## Table of volume per atom, Debye temperature and elastic constant C33 for a set of crystals that contain sulfur

Here are 10 crystals that contain sulfur with their volume per atom, Debye temperature and elastic constant C33. Every value was computed with LDA, and the runs were done in SIESTA.

```json
[
  {"crystal": "HfS (WC type)", "volume per atom (Å³)": 16.3, "elastic Debye temperature (K)": 413.5, "C33 (GPa)": 340.38},
  {"crystal": "Hg6TeS5 (P31m)", "volume per atom (Å³)": 26.2, "elastic Debye temperature (K)": 141.6, "C33 (GPa)": 94.38},
  {"crystal": "NbS (NiAs type)", "volume per atom (Å³)": 15.0, "elastic Debye temperature (K)": 543.5, "C33 (GPa)": 384.84},
  {"crystal": "Ge2SeS (R-3m)", "volume per atom (Å³)": 20.4, "elastic Debye temperature (K)": 382.8, "C33 (GPa)": 116.57},
  {"crystal": "MgHg2S3 (P3m1)", "volume per atom (Å³)": 24.2, "elastic Debye temperature (K)": 186.2, "C33 (GPa)": 90.09},
  {"crystal": "Mg2SeS (P3m1)", "volume per atom (Å³)": 24.1, "elastic Debye temperature (K)": 277.1, "C33 (GPa)": 69.22},
  {"crystal": "BaLi2S2 (P-3m1)", "volume per atom (Å³)": 21.6, "elastic Debye temperature (K)": 347.9, "C33 (GPa)": 93.74},
  {"crystal": "AlGaS3 (R32)", "volume per atom (Å³)": 17.3, "elastic Debye temperature (K)": 454.1, "C33 (GPa)": 176.43},
  {"crystal": "Cd2SeS (P-4m2)", "volume per atom (Å³)": 25.7, "elastic Debye temperature (K)": 198.9, "C33 (GPa)": 76.54},
  {"crystal": "Cd2HgSeS2 (P3m1)", "volume per atom (Å³)": 25.4, "elastic Debye temperature (K)": 172.7, "C33 (GPa)": 97.06}
]
```

NbS stands out with the highest Debye temperature in the table (543.5 K), and Hg6TeS5 has the lowest Debye temperature (141.6 K). Crystals with a larger volume per atom mostly have a lower Debye temperature, though the trend is not strict. An exception to this trend shows up with AlGaS3 and HfS. Although AlGaS3 has the larger volume per atom of the two (17.3 Å³ against 16.3 Å³), its Debye temperature is higher, at 454.1 K against 413.5 K. Splitting the table helps here: crystals that contain mercury (3 of them) average 166.8 K in Debye temperature, the remaining ones 374.0 K.